The table below lists the change in volume per atom, substitution energy and distance to the site's neighbours of 11 point defects in crystals that contain tellurium, all calculated with LDA in CP2K.

| crystal | crystal structure | defect | change in volume (%) | substitution energy (eV) | mean distance to neighbours (Å) |
|---|---|---|---|---|---|
| Zn6TeSe3S2 | Pm | P-doped, cell of 24 atoms | -1.363 | 1.538 | 2.28 |
| TeS3 | Im-3m | P-doped, cell of 32 atoms | -2.381 | -0.451 | 2.47 |
| GaIn3Te2Se2 | P3m1 | Al-doped, cell of 32 atoms | -0.950 | -0.334 | 2.51 |
| TiMoTe2S2 | P-6m2 | Br-doped, cell of 24 atoms | 2.328 | 1.152 | 2.64 |
| Sn2TeS3 | R-3m | As-doped, cell of 24 atoms | 1.015 | 1.556 | 2.73 |
| Ti2TeSe3 | P3m1 | I-doped, cell of 24 atoms | 2.391 | -0.195 | 2.78 |
| GeSb2Te2Se2 | R3m | Al-doped, cell of 28 atoms | -0.645 | -0.429 | 2.79 |
| In2PTe | R-3m | Se-doped, cell of 28 atoms | 1.254 | -0.869 | 2.88 |
| TeSe | P3_221 | Sb-doped, +1.6% biaxial strain in the (0001) plane, cell of 24 atoms | -0.279 | 0.082 | 2.91 |
| GeBi2Te4 | R-3m | Ga-doped, cell of 28 atoms | -0.659 | -0.155 | 2.96 |
| Bi2Sb4Te9 | Cm | As-doped, cell of 30 atoms | -1.963 | 0.804 | 2.97 |

It is worth checking whether distance to the site's neighbours and change in volume per atom are related. For these crystals, no clear link can be seen. Even with almost the same distance to the site's neighbours, 2.78 Å for I-doped Ti2TeSe3 and 2.79 Å for Al-doped GeSb2Te2Se2, these two crystals differ clearly in change in volume per atom, at 2.391 % and -0.645 %. A quick scan shows that the change in volume per atom ranges from -2.381 % for P-doped TeS3 up to 2.391 % for I-doped Ti2TeSe3. All defects here are neutral. Their energies refer to atoms exchanged with the pure elements.